### Crystals of space group I-4m2 that contain bismuth: calculated lattice parameter a, density and formation energy

For 7 crystals of space group I-4m2 that contain bismuth, we calculated the lattice parameter a, density and formation energy with PBE, using SIESTA. The results are collected in the table below. The mean atomic mass needs no calculation, since it follows from the chemical formula alone.

```
crystal	a (Å)	density (g/cm³)	formation energy (eV/atom)	mean atomic mass (u)
Mg2VBiN4	4.52	6.4	-0.337	45.6
Mg2NbBiN4	4.59	6.7	-0.482	50.8
Mg2BiSbN4	4.69	6.9	-0.007	54.4
Sr2AlCdBi4	4.82	7.7	-0.460	143.8
Sr2GaCdBi4	4.85	8.0	-0.493	149.2
Sr2InCdBi4	4.89	8.1	-0.497	154.8
Mg2TaBiN4	4.57	8.1	-0.526	61.8
```

A higher mean atomic mass is mostly accompanied by a larger lattice parameter a in this set, though not in every case. Mg2TaBiN4 runs against this trend. Its mean atomic mass is higher than that of Mg2NbBiN4 (61.8 u against 50.8 u), yet its lattice parameter a is smaller (4.57 Å against 4.59 Å). Taking only the 3 crystals that contain cadmium, the mean lattice parameter a comes to 4.85 Å. Over all other entries it is 4.59 Å. The lattice parameter a ranges from 4.52 Å for Mg2VBiN4 to 4.89 Å for Sr2InCdBi4.